Using Quantum ESPRESSO and the LDA method, we computed the minimum direct gap, formation energy and effective electron mass for 13 crystals that contain hafnium, and the table gathers them in one place. The mean atomic mass in the table is not a result of the calculations. It follows directly from the chemical formula.

| crystal | structure | minimum direct gap (eV) | formation energy (eV/atom) | mean atomic mass (u) | electron mass (mₑ) |
|---|---|---|---|---|---|
| HfTiC2 | P6_3mc | 0.519 | -0.34 | 62.59 | 0.373 |
| HfGe5N8 | R-3m | 1.130 | -0.49 | 46.69 | 0.212 |
| Mg2HfPbO6 | Amm2 | 1.163 | -2.30 | 53.03 | 0.418 |
| Sr2HfPbO6 | Amm2 | 1.513 | -2.83 | 65.69 | 0.261 |
| HfCdN2 | I4_1/amd | 1.803 | -1.03 | 79.73 | 0.228 |
| HfPbO3 | cubic perovskite | 2.394 | -2.85 | 86.74 | 0.263 |
| HfTiPb2O6 | Fm-3m | 2.470 | -2.75 | 73.68 | 0.747 |
| BaSrHfTiO6 | Pmm2 | 2.606 | -3.64 | 54.73 | 0.613 |
| Sr2HfTiO6 | P4/m | 2.700 | -3.65 | 49.76 | 0.618 |
| HfO2 | fluorite | 3.748 | -3.90 | 70.16 | 0.782 |
| HfGeO4 | Pc | 3.882 | -2.97 | 52.52 | 0.587 |
| SrCaHf2O6 | Imm2 | 4.152 | -3.77 | 58.07 | 0.642 |
| ZrHfO4 | Pmmn | 4.208 | -3.90 | 55.62 | 0.873 |

There is a general tendency in the table for a higher formation energy to go along with a smaller minimum direct gap. Compare HfGeO4 and Sr2HfTiO6: the formation energy is higher for HfGeO4 (-2.97 eV/atom, against -3.65 eV/atom), while the minimum direct gap is larger (3.882 eV, against 2.700 eV).